**The change in volume per atom and maximum gap near the Fermi level of point defects in crystals that contain silicon**

The table lists the change in volume per atom and maximum gap near the Fermi level of 16 point defects in crystals that contain silicon, calculated with PBEsol in Quantum ESPRESSO 7.5.

```
crystal	crystal structure	defect	change in volume (%)	max. gap near the Fermi level (eV)
Si5GeN8	I-4	12.5% S	9.20	0.861
SiGeO4	P-42_1m	Sb-doped, cell of 24 atoms	5.88	1.727
SiCO4	P1	Al-doped, cell of 24 atoms	5.80	5.970
Si3Ge3N8	R3	S-doped, cell of 28 atoms	5.20	2.012
Si3N4	P31c	Se-doped, cell of 28 atoms	3.95	2.017
ZrSiC2	R3m	As-doped, cell of 28 atoms	3.62	1.199
HfSiO4	F-43m	Al-doped, cell of 24 atoms	2.73	4.688
SiGe5N8	Pm	Sb-doped, cell of 28 atoms	2.44	1.516
ZnSiN2	R-3m	Ga-doped, cell of 28 atoms	1.43	1.864
Si3GeO8	P-4	N-doped, cell of 24 atoms	1.38	3.245
HfSi3O8	C2	N-doped, cell of 24 atoms	1.27	3.586
SiGe2SnO8	Cmm2	25% Ga	1.11	1.988
Ca3SiO5	R3m	N-doped, cell of 27 atoms	0.68	3.436
Sc2Si2O7	C2/m	25% Mg	0.09	4.443
Si	diamond	P-doped, cell of 32 atoms	-0.87	0.454
SiC	R3m	20% N	-1.38	0.992
```

Among the crystals listed, Al-doped SiCO4 has the largest maximum gap near the Fermi level, at 5.970 eV, and P-doped Si the smallest maximum gap near the Fermi level, at 0.454 eV. In these crystals, the change in volume per atom and the maximum gap near the Fermi level do not appear to be related in any clear way. A close match in change in volume per atom between Sb-doped SiGeO4 (5.88 %) and Al-doped SiCO4 (5.80 %) does not extend to the maximum gap near the Fermi level, which is 1.727 eV and 5.970 eV respectively. Averaged over the 8 crystals that contain oxygen, the maximum gap near the Fermi level is 3.635 eV, compared with 1.364 eV for the remaining entries.